# Summary of band gap and electron affinity for films with (001) faces

For 13 films with (001) faces, the band gap and electron affinity were calculated with PBE, using CP2K 2026.2, and are summarised in the table. The crystal structures had been relaxed beforehand with PBEsol.

```
crystal	crystal structure	film	band gap (eV)	electron affinity (eV)
SiGeO4(001)	C2	6.3 Å	2.9	5.186
AlGaO3(001)	C2/m	11.1 Å	1.9	4.893
HfSe2(001)	P2_1/c	6.5 Å	1.2	4.846
OsSe2(001)	Pa-3	8.9 Å	0.3	4.449
PdPtSe4(001)	P2_1/c	11.8 Å	0.2	4.419
ZrTiO4(001)	I4_1/a	7.8 Å	3.1	4.322
HfGeO4(001)	I4_1/a	10.5 Å	3.7	3.959
PbI2(001)	rutile	9.5 Å	2.2	3.851
ScInO3(001)	C2/m	19.7 Å	2.8	3.633
GaCl2(001)	Pnna	9.5 Å	3.8	3.112
TaAlO4(001)	C2/m	18.5 Å	3.9	2.915
MgZr2O5(001)	Cmcm	5.2 Å	3.6	1.904
CaF2(001)	Pnma	10.4 Å	6.6	1.047
```

The electron affinity is largest for SiGeO4(001), with 5.186 eV, and smallest for CaF2(001), with 1.047 eV. Crystals with a larger band gap tend to have a smaller electron affinity, though not without exceptions. The tendency does not hold for SiGeO4(001) compared with PdPtSe4(001). With band gap values of 2.9 eV and 0.2 eV, their electron affinities are 5.186 eV and 4.419 eV, so the electron affinity of SiGeO4(001) is larger. A mean electron affinity of 4.571 eV is obtained for the 3 crystals that contain selenium, compared with 3.482 eV for the rest.